Calculated change in volume per atom, substitution energy and distance to the site's neighbours of boron-doped crystals that contain carbon

Values of change in volume per atom, substitution energy and distance to the site's neighbours were computed with MACE-MPA-0 in MACE for 14 boron-doped crystals that contain carbon. They are listed below.

```
crystal     crystal structure                                                              defect  change in volume (%)  substitution energy (eV)  mean distance to neighbours (Å)
WSiC2                     R3m                                           B-doped, cell of 28 atoms                −3.143                      1.03                           1.6908
Si2GeC                 P6_3mc                                           B-doped, cell of 32 atoms                 0.387                     −0.40                           1.9909
Si3Ge2C                    Cm                                           B-doped, cell of 36 atoms                 0.718                     −0.32                           2.0467
ZrNb3Si2C6               P3m1                                           B-doped, cell of 36 atoms                 1.432                      1.14                           2.1142
W2C                      Pbcn                                           B-doped, cell of 24 atoms                 0.542                     −0.08                           2.1542
Ta3AlC2              P6_3/mmc                                           B-doped, cell of 48 atoms                 0.532                      0.24                           2.2202
TaNbCN                   P3m1                                           B-doped, cell of 36 atoms                 0.313                      0.11                           2.2327
Nb2C                CdI2 type                                           B-doped, cell of 27 atoms                 0.624                      0.41                           2.2474
Hf2TiCN2                 P3m1                                           B-doped, cell of 24 atoms                 0.917                      1.05                           2.2505
HfTa2C3                I4/mmm                                           B-doped, cell of 30 atoms                 0.793                      0.74                           2.2959
ZrHfCN                    R3m                                           B-doped, cell of 28 atoms                 0.921                      1.14                           2.3353
Hf4C3N                 P4/mmm  B-doped, +1.6% biaxial strain in the (001) plane, cell of 32 atoms                 0.847                      3.42                           2.3524
Zr2CN                  P4/mmm                                           B-doped, cell of 32 atoms                 1.526                      2.96                           2.3628
ZrHfC2                   R-3m                                           B-doped, cell of 28 atoms                 1.021                      1.37                           2.3876
```

With 1.526 %, B-doped Zr2CN has the largest change in volume per atom in the table, while B-doped WSiC2 has the smallest, −3.143 %. For most crystals in the table, a larger change in volume per atom corresponds to a higher substitution energy. B-doped Si3Ge2C has a larger change in volume per atom than B-doped WSiC2 (0.718 % against −3.143 %), but its substitution energy is lower (−0.32 eV against 1.03 eV). For the 4 crystals that contain zirconium, the mean change in volume per atom is 1.225 %. The rest have a mean of 0.253 %.